### Calculated values of maximum atomic spin moments for crystals that contain silicon

The maximum atomic spin moments shown in the table for 11 crystals that contain silicon are not measured but computed, using LDA as implemented in CP2K 2026.2. Before these calculations, the crystal structures had been relaxed with a different method, namely PBEsol. The column for mean atomic mass stands apart from the rest, because it is determined by the formula rather than obtained from the calculations.

| crystal | structure | max. spin moment of an atom (μB) | mean atomic mass (u) |
|---|---|---|---|
| Na4MnSiF12 | R-3m | 2.85 | 22.39 |
| CoSi | CsCl type | 0.53 | 43.51 |
| FeCuSi2 | Pmn2_1 | 1.01 | 43.89 |
| Fe5Si3 | P6_3/mcm | 1.85 | 45.44 |
| Co3Si2 | P-6m2 | 0.63 | 46.59 |
| Fe3Si | Fm-3m | 2.63 | 48.91 |
| Co3Si2SeS | R3m | 0.00 | 49.14 |
| Fe3Co3Si2 | R3m | 2.86 | 50.06 |
| ZrCoNiSi2 | I-4m2 | 0.29 | 53.00 |
| Fe2SiGe | P2_1 | 1.12 | 53.10 |
| YMnSi | P4/nmm | 2.18 | 57.31 |

No clear trend emerges when the mean atomic mass is set against the maximum atomic spin moment for the crystals listed here.